# Mean nearest-neighbour distance and density of states near the Fermi level of sheets that contain titanium

The mean nearest-neighbour distance and density of states near the Fermi level shown here for 12 sheets that contain titanium were not measured but calculated, with rev-vdW-DF2 as implemented in CP2K.

```
crystal,form,mean nearest-neighbour distance (Å),DOS within 0.2 eV of the Fermi level (states/eV per atom)
TiSeS,"parallel, S over Se",2.47,0.23
TiSnS4,single layer,2.48,0.17
TiSnTeS3,single layer,2.51,0.21
TiReSe4,single layer,2.53,0.41
TiSnSe2S2,single layer,2.54,0.23
TiSn2Se5S,single layer,2.63,0.25
HfTiPTe2,single layer,2.66,0.42
ZrTiPTe2,single layer,2.67,0.44
Ti2W2Te7S,single layer,2.68,0.66
TiSnTe2Se2,single layer,2.68,0.34
TiSnPTe2,single layer,2.73,0.48
TiMoTe4,single layer,2.77,0.80
```

Of the crystals in the table, TiMoTe4 had the highest density of states near the Fermi level, at 0.80 states/eV per atom, and TiSnS4 the lowest, at 0.17 states/eV per atom. The mean nearest-neighbour distance and the density of states near the Fermi level tended to rise together: where the mean nearest-neighbour distance was larger, the density of states near the Fermi level was usually higher as well. A comparison of TiSn2Se5S and TiReSe4 gave a contrary result: TiSn2Se5S had a larger mean nearest-neighbour distance (2.63 Å, against 2.53 Å for TiReSe4), but its density of states near the Fermi level was lower (0.25 states/eV per atom, against 0.41 states/eV per atom).